## Crystals of space group C2/c: volume per atom, band gap and density

Here we list volume per atom, band gap and density for 15 crystals of space group C2/c. The calculations used PBE and were run in the unnamed plane-wave code. The mean atomic mass is not a calculated result. It follows from the formula.

| crystal | mean atomic mass (u) | volume per atom (Å³) | band gap (eV) | density (g/cm³) |
|---|---|---|---|---|
| Li2WO3 | 41 | 8.8 | 0.0 | 7.764 |
| Li2SnO3 | 30 | 10.1 | 2.5 | 4.936 |
| TiNb2N3 | 46 | 10.4 | 0.0 | 7.328 |
| Ru2O3 | 50 | 10.6 | 0.0 | 7.824 |
| Mg3Al2N4 | 20 | 11.1 | 2.7 | 3.044 |
| CaGa4O7 | 36 | 14.0 | 2.5 | 4.250 |
| TiSiGe | 50 | 15.2 | 0.0 | 5.428 |
| Na2LiAgO2 | 32 | 15.3 | 1.7 | 3.490 |
| VAgO3 | 41 | 16.1 | 1.9 | 4.276 |
| NaBiO2 | 66 | 16.1 | 1.2 | 6.789 |
| AgNbO3 | 50 | 17.2 | 2.3 | 4.795 |
| AgAuAs2O6 | 55 | 19.3 | 1.7 | 4.740 |
| AuAsO3 | 64 | 21.6 | 1.3 | 4.925 |
| RbBiO2 | 82 | 22.9 | 2.2 | 5.914 |
| AuSbS3 | 83 | 23.6 | 0.0 | 5.834 |

As a rule of thumb, a larger band gap comes with a lower density in this table. Some crystals do not follow it. One exception is Li2SnO3. It has a larger band gap than Na2LiAgO2 (2.5 eV against 1.7 eV), but its density is higher (4.936 g/cm³ against 3.490 g/cm³).